## Survey of elastic constant C44, elastic constant C11 and formation energy across crystals that contain cadmium

The table below gives the elastic constant C44, elastic constant C11 and formation energy of 6 crystals that contain cadmium, calculated with r2SCAN in VASP 6.6.1.

```
crystal     structure  C44 (GPa)  C11 (GPa)  formation energy (eV/atom)
ZrCdCu2Se4      I-42m       15.7         74                      -0.751
AlCd2AgTe4      I-42m       21.6         57                      -0.501
Cd3PbTe4        P-43m        3.1         43                      -0.455
Cd4TeSe3         P3m1       12.3         69                      -0.691
HgCdSe2           R3m       12.4         75                      -0.493
SrCd2As2        P-3m1       27.9        106                      -0.785
```

Crystals with a higher elastic constant C44 tend, on the whole, to have a lower formation energy. An exception is AlCd2AgTe4 compared with ZrCdCu2Se4: although the elastic constant C44 of AlCd2AgTe4 is higher (21.6 GPa against 15.7 GPa), its formation energy is higher (-0.501 eV/atom against -0.751 eV/atom). Averaged over the 3 crystals that contain tellurium, the formation energy is -0.549 eV/atom. For the remaining crystals the average is -0.676 eV/atom. In terms of formation energy, Cd3PbTe4 (-0.455 eV/atom) and SrCd2As2 (-0.785 eV/atom) mark the two ends of the range. The formation energies of Cd4TeSe3 and HgCdSe2, at -0.691 eV/atom and -0.493 eV/atom, are well apart, even though their elastic constants C44 are nearly equal at 12.3 GPa and 12.4 GPa.